## Table of calculated mean nearest-neighbour distance and maximum atomic spin moment: crystals that contain manganese

This table gives calculated values, not measured ones: the mean nearest-neighbour distance and maximum atomic spin moment of 10 crystals that contain manganese, obtained with PBE in VASP. The formula alone fixes the mean atomic mass, so this column is not a calculated result.

| crystal | mean nearest-neighbour distance (Å) | mean atomic mass (u) | max. spin moment of an atom (μB) |
|---|---|---|---|
| MnNi6O8 (R-3m) | 2.01 | 36 | 2.8 |
| MnFe4Ni3Pt2 (P4mm) | 2.56 | 84 | 3.4 |
| Mn4Sb3As (P-6m2) | 2.68 | 82 | 3.3 |
| MnO (P4_2/mmc) | 1.98 | 35 | 3.4 |
| MnZnCd2S4 (Cm) | 2.42 | 59 | 4.3 |
| MgMnO2 (R3m) | 2.02 | 28 | 4.4 |
| MnCoB2 (I-4m2) | 1.96 | 34 | 1.7 |
| MnInPt (P6_3/mmc) | 2.73 | 122 | 3.8 |
| MnMoB2 (I4_1md) | 2.04 | 43 | 1.9 |
| MnSn (P4/mmm) | 2.94 | 87 | 3.3 |

Crystals with a larger mean nearest-neighbour distance mostly have a higher mean atomic mass as well. Counter to this tendency, the mean atomic mass of MgMnO2 (28 u) is lower than that of MnO (35 u), even though the mean nearest-neighbour distance of MgMnO2 is larger (2.02 Å vs 1.98 Å). Of all entries, MnSn reaches the largest mean nearest-neighbour distance (2.94 Å), while MnCoB2 shows the smallest (1.96 Å).